**Band gap, lattice parameter a and density for a set of crystals of space group P-43m that contain lead**

Calculations with r2SCAN in VASP 6.6.1 provide the band gap, lattice parameter a and density of the 6 crystals of space group P-43m that contain lead shown in the table below. The column of mean atomic mass is obtained from the formula of each crystal rather than from the calculations.

| crystal | band gap (eV) | mean atomic mass (u) | a (Å) | density (g/cm³) |
|---|---|---|---|---|
| Li3GaPbTe4 | 0.79 | 89.79 | 6.538 | 4.8 |
| Cd3PbTe4 | 0.77 | 131.85 | 6.746 | 5.7 |
| Zn3PbTe4 | 0.21 | 114.22 | 6.417 | 5.7 |
| Ge4SnPb3 | 0.00 | 128.85 | 6.303 | 6.8 |
| GeSn3Pb4 | 0.00 | 157.19 | 6.660 | 7.1 |
| GePb7 | 0.00 | 190.38 | 6.800 | 8.0 |

Of the crystals in the table, 3 contain tellurium. Their mean band gap is 0.59 eV, while that of the remaining crystals is 0.00 eV. Crystals with a larger band gap tend, on the whole, to have a lower density.